### Outward shift of the neighbours and defect formation energy calculated for point defects in crystals that contain lead

We calculated the outward shift of the neighbours and defect formation energy of 14 point defects in crystals that contain lead with PBE in VASP. The table gives the values.

```
crystal	crystal structure	defect	mean outward shift of neighbours (Å)	defect formation energy (eV)
Ca3PbF8	Pm-3m	F vacancy, cell of 23 atoms	-0.041	5.71
ZrTi2Pb3O9	Pmm2	O vacancy (site 5 of 6), cell of 29 atoms	0.006	5.20
ZrHfPb2O6	R3m	Pb vacancy (site 2 of 2), cell of 29 atoms	0.158	4.61
Si4PbC5	R3m	Pb-on-Si antisite (site 4 of 4), cell of 30 atoms	0.269	3.85
BaAl4PbTe8	P422	Al vacancy (site 1 of 2), cell of 27 atoms	0.121	3.49
CdPb5TeS5	Cm	Pb vacancy (site 3 of 5), cell of 23 atoms	0.061	2.74
SnPb5Se2S4	C2/m	Sn-on-Se antisite, cell of 24 atoms	-0.004	2.55
Pb3TeSeS	P3m1	Pb vacancy (next to 3 S and 3 Se), cell of 23 atoms	0.168	2.17
Na2MgPb	P6_3/mmc	Pb vacancy, cell of 31 atoms	-0.070	1.95
Pd2PbAs2	P4/nmm	Pb-on-Pd antisite (5-fold site), cell of 30 atoms	0.294	1.51
SnPb	zinc blende	Sn vacancy, cell of 31 atoms	-0.615	1.23
TiPbSb2	R3m	Pb vacancy, cell of 27 atoms	-0.395	0.78
SnPb3TeSe2S	Pmmm	Te-on-S antisite, cell of 32 atoms	0.126	0.58
GaPb3	P6_3/mmc	Ga vacancy, cell of 23 atoms	0.013	0.11
```

The defect formation energy did not follow the outward shift of the neighbours in any clear way across these crystals. The defect formation energy ranged from 0.11 eV for the Ga vacancy in GaPb3 to 5.71 eV for the F vacancy in Ca3PbF8, so these two crystals had the lowest and the highest defect formation energy in the set.